Table of density, mean nearest-neighbour distance and formation energy for crystals of space group P-6m2 that contain bismuth

For 10 crystals of space group P-6m2 that contain bismuth, density, mean nearest-neighbour distance and formation energy as calculated with r2SCAN using the unnamed plane-wave code. Mean atomic mass follows from the formula, not from the calculations.

| crystal | mean atomic mass (u) | density (g/cm³) | mean nearest-neighbour distance (Å) | formation energy (eV/atom) |
|---|---|---|---|---|
| Hf4BiAsP2 | 132.5 | 11.0 | 2.641 | −1.128 |
| Eu3BiP | 139.2 | 5.8 | 2.984 | −0.929 |
| K3Li3Bi2 | 69.5 | 3.4 | 3.229 | −0.400 |
| Pd2SnBi | 135.1 | 10.5 | 2.776 | −0.382 |
| K2ZnCdBi2 | 112.3 | 5.2 | 3.130 | −0.371 |
| TlBiS2 | 119.4 | 6.5 | 2.846 | −0.174 |
| InBiS2 | 97.0 | 5.6 | 2.741 | −0.169 |
| K3Ag3Bi2 | 107.4 | 5.6 | 3.080 | −0.031 |
| Rb3Ag3Bi2 | 124.7 | 5.8 | 3.172 | 0.063 |
| ZnAlCu12Bi2 | 79.6 | 9.5 | 2.562 | 0.119 |

On the whole, the higher the density, the smaller the mean nearest-neighbour distance. An exception is Eu3BiP: its density is higher than that of InBiS2 (5.8 g/cm³ against 5.6 g/cm³), yet its mean nearest-neighbour distance is larger (2.984 Å against 2.741 Å). The tendency also fails for Rb3Ag3Bi2 and K3Ag3Bi2: with a higher density than K3Ag3Bi2 (5.8 g/cm³ against 5.6 g/cm³), Rb3Ag3Bi2 still has a larger mean nearest-neighbour distance (3.172 Å against 3.080 Å). Hf4BiAsP2 tops the table in density with 11.0 g/cm³, and K3Li3Bi2 comes last with 3.4 g/cm³. For the 3 crystals that contain potassium, the mean density is 4.7 g/cm³, compared with 7.8 g/cm³ for the rest.